This section records the density of states near the Fermi level, substitution energy and distance to the site's neighbours calculated for 8 point defects in crystals that contain titanium. All values came from PBEsol calculations carried out in VASP 6.6.1.

\begin{tabular}{lrrrrr}
\hline
crystal & crystal structure & defect & DOS within 0.4 eV of the Fermi level (states/eV per atom) & substitution energy (eV) & mean distance to neighbours (Å) \\
\hline
TiH2 & fluorite & Mn-doped, cell of 24 atoms & 0.406 & 1.6 & 1.81 \\
Ti4C3N & Pm-3m & S-doped, cell of 32 atoms & 0.271 & 2.2 & 2.29 \\
Ti3VSi8 & C222 & Hf-doped, cell of 24 atoms & 0.303 & 0.4 & 2.72 \\
Ti2Cu & I4/mmm & Mo-doped, cell of 27 atoms & 0.888 & 0.9 & 2.77 \\
TiMo3C2N2 & P-3m1 & Se-doped, cell of 32 atoms & 0.354 & 2.1 & 2.34 \\
TiTaSi4 & F222 & As-doped, cell of 36 atoms & 0.294 & 0.5 & 2.85 \\
TiTaAl12Mo2 & I4/mmm & Ge-doped, cell of 32 atoms & 0.381 & 0.8 & 2.76 \\
TiNiSi4 & P4/mmm & Cu-doped, cell of 24 atoms & 0.304 & 1.5 & 2.39 \\
\hline
\end{tabular}

On the whole, where the substitution energy was higher, the distance to the site's neighbours was smaller. One exception was Mo-doped Ti2Cu, whose substitution energy of 0.9 eV was higher than the 0.4 eV of Hf-doped Ti3VSi8, while its distance to the site's neighbours, 2.77 Å, was larger than that of Hf-doped Ti3VSi8, 2.72 Å. The largest distance to the site's neighbours in the table was that of As-doped TiTaSi4 (2.85 Å), and the smallest was that of Mn-doped TiH2 (1.81 Å).

Only neutral defects were considered, and the reference for exchanged atoms was the pure elements.